Here are calculated values for 11 crystals of four elements, covering density of states near the Fermi level, maximum atomic spin moment and degree of spin polarisation near the Fermi level, obtained with LAK using VASP. The crystal structures were relaxed beforehand with PBE+D3(BJ). The mean atomic mass is included for reference and follows from the formula, not from any calculation.

```
crystal,DOS within 0.2 eV of the Fermi level (states/eV per atom),max. spin moment of an atom (μB),degree of spin polarisation (%),mean atomic mass (u)
VMo2Se3S3 (P3m1),0.12,0.972,57,64.0
ReWTeS3 (P3m1),0.24,1.019,75,99.0
ReMoTeS3 (P3m1),0.25,1.050,79,84.3
VSbAs2Br2 (P-6m2),0.34,0.903,43,80.4
TiAl2PbO6 (P-3m1),0.37,0.245,53,40.5
ScVTe2Se2 (P-6m2),0.42,1.401,35,84.8
TiReSe2S2 (P-6m2),0.44,0.888,97,76.0
Re2TeSeS2 (P3m1),0.46,1.107,26,107.2
VBi2SbI2 (P-6m2),0.49,2.509,25,140.7
TaReSe2S2 (P-6m2),0.49,0.879,41,98.2
VSbAs2I2 (P-6m2),0.51,1.208,35,96.1
```

Crystals with a higher density of states near the Fermi level tend to have a lower degree of spin polarisation near the Fermi level, though the trend is not strict. One pair that goes against the trend is TiReSe2S2 and VMo2Se3S3. The density of states near the Fermi level is 0.44 states/eV per atom for TiReSe2S2 and 0.12 states/eV per atom for VMo2Se3S3, while the degree of spin polarisation near the Fermi level is 97 % and 57 %, so the degree of spin polarisation near the Fermi level of TiReSe2S2 is higher despite its higher density of states near the Fermi level.